Calculated density, minimum direct gap and volume per atom for crystals of two elements

This table holds calculated density, minimum direct gap and volume per atom for 14 crystals of two elements. The calculations used LDA+SOC and were run in VASP. The mean atomic mass column is derived from the formulas, not from the calculations.

```
crystal               density (g/cm³)  mean atomic mass (u)  minimum direct gap (eV)  volume per atom (Å³)
PbSe (rock salt)                 8.63                 143.1                      0.3                  27.5
SnTe (R3m)                       6.70                 123.2                      0.2                  30.5
BaSe (rock salt)                 5.26                 108.2                      1.7                  34.1
SnSe (rock salt)                 6.40                  98.8                      0.2                  25.7
ZnTe (zinc blende)               5.90                  96.5                      1.0                  27.1
CdSe (zinc blende)               5.81                  95.7                      0.3                  27.4
HfS2 (CdI2 type)                 6.49                  80.9                      1.5                  20.7
SiSn (P6_3mc)                    4.57                  73.4                      0.2                  26.7
SnS2 (P4_2/nmc)                  4.22                  60.9                      0.7                  24.0
CaSe (rock salt)                 4.05                  59.5                      2.6                  24.4
GaP (zinc blende)                4.26                  50.3                      1.9                  19.6
GeS2 (P4_2/nmc)                  3.65                  45.6                      1.1                  20.8
Li2Se (antifluorite)             3.04                  31.0                      3.4                  16.9
SiC (P6_3mc)                     3.26                  20.0                      3.1                  10.2
```

Where the volume per atom is larger, the mean atomic mass is mostly higher too. The tendency does not hold for CaSe and HfS2. With 24.4 Å³ against 20.7 Å³, CaSe has the larger volume per atom, but its mean atomic mass, 59.5 u, is lower than that of HfS2, 80.9 u. At the top of the volume per atom range is BaSe with 34.1 Å³, and at the bottom is SiC with 10.2 Å³.